## Calculated mean nearest-neighbour distance, density and formation energy of crystals that contain carbon

The table lists mean nearest-neighbour distance, density and formation energy for 9 crystals that contain carbon, calculated with SevenNet-l3i5 in SevenNet 0.13.0. Mean atomic masses come from the chemical formulas, not from the calculations.

```
crystal,structure,mean nearest-neighbour distance (Å),mean atomic mass (u),density (g/cm³),formation energy (eV/atom)
Ta4Ru2C3N3,P-62m,2.1078,83.7,12.6,-0.4084
Ti2Ta4C3N3,P-62m,2.2268,74.8,11.3,-0.7866
ZrHfSiC,R3m,2.4271,77.5,8.0,-0.8260
NaSrCO3F,P-6m2,1.8253,27.1,2.8,-2.3510
Ta3WC4,C2/m,2.2118,96.8,14.5,-0.4148
TaNbC2,P4/mmm,2.2461,74.5,10.9,-0.5802
Ti2NbAs2C,P3m1,2.3898,58.4,6.4,-0.7776
VSi2C3,P3m1,1.8821,23.9,3.7,-0.1007
NbVSiC,R3m,2.2206,46.0,6.0,-0.5248
```

The density is highest for Ta3WC4, at 14.5 g/cm³, and lowest for NaSrCO3F, at 2.8 g/cm³. As a rule, where the mean atomic mass is higher, the density is higher too.

Exceptions exist, among them ZrHfSiC and Ti2Ta4C3N3. The mean atomic mass of ZrHfSiC is higher (77.5 u versus 74.8 u), while its density is lower (8.0 g/cm³ versus 11.3 g/cm³). Although its atoms are heavier, ZrHfSiC is the less dense crystal. The reason is space: the volume per atom of ZrHfSiC is 16.02 Å³, while that of Ti2Ta4C3N3 is 10.97 Å³. Since density equals mean atomic mass divided by volume per atom, this outweighs the heavier atoms. Splitting the table gives a mean density of 12.3 g/cm³ for the 4 crystals that contain tantalum and 5.4 g/cm³ for the rest.